Listed below are 8 point defects in crystals that contain manganese together with their density of states near the Fermi level and maximum atomic spin moment. All values were calculated with PBEsol using VASP 6.6.1. All structures had been relaxed beforehand, with PBE.

```
crystal  crystal structure                                                               defect  DOS within 0.4 eV of the Fermi level (states/eV per atom)  max. spin moment of an atom (μB)
Ti2MnFe             P4/mmm  Au-doped, +1.5% biaxial strain in the (001) plane, cell of 32 atoms                                                        0.7                             0.691
Mn2HN                 R-3m                                          N vacancy, cell of 27 atoms                                                        0.7                             1.985
VMnB4                 Pmmm                                         Mn vacancy, cell of 23 atoms                                                        0.4                             2.017
Mn2Al5              P4/mbm                                                             12.5% Zn                                                        0.5                             2.018
MnGaCo2            Heusler                                  Mn-on-Ga antisite, cell of 32 atoms                                                        0.7                             2.889
MnNi3           Cu3Au type                                           Fe-doped, cell of 32 atoms                                                        1.0                             3.266
MnPt3           Cu3Au type                                         Pt vacancy, cell of 31 atoms                                                        0.9                             3.777
MnZn5O6               P3m1                                                               20% Ga                                                        0.1                             4.364
```

Between maximum atomic spin moment and density of states near the Fermi level, no clear connection can be made out for these crystals. For Fe-doped MnNi3, a density of states near the Fermi level of 1.0 states/eV per atom is calculated, which is the highest in the table. The lowest density of states near the Fermi level is that of MnZn5O6 with 20% Ga, 0.1 states/eV per atom.